## Computed minimum direct gap, electron affinity and ionisation energy of selected single layers

Listed here are 11 single layers with their minimum direct gap, electron affinity and ionisation energy. The values were calculated with rev-vdW-DF2, using CP2K. The geometries were taken from an earlier relaxation with r2SCAN+D3(BJ).

```
crystal      minimum direct gap (eV)  electron affinity (eV)  ionisation energy (eV)
MoSeS                            1.6                    4.21                   5.758
BaSnF4                           4.5                    1.58                   5.711
CdMoTeO6                         3.4                    4.87                   8.161
HfSn3S8                          0.9                    6.22                   7.129
HfS2                             2.1                    5.24                   6.613
TiGeTe6                          0.5                    4.55                   4.991
WMo2Se6                          1.5                    3.90                   5.394
Hf4TiSnS12                       0.5                    6.06                   6.606
WMoSe4                           1.5                    3.88                   5.381
ZrHf3Se3S5                       0.9                    5.35                   6.146
Ga3In3Se4S2                      1.7                    4.36                   5.915
```

Of the crystals listed, HfSn3S8 has the largest electron affinity, at 6.22 eV, and BaSnF4 the smallest, at 1.58 eV. Crystals with a higher ionisation energy tend to have a larger electron affinity as well, although the relation is not strict. Compared with TiGeTe6, BaSnF4 has the higher ionisation energy (5.711 eV against 4.991 eV) and yet the smaller electron affinity (1.58 eV against 4.55 eV).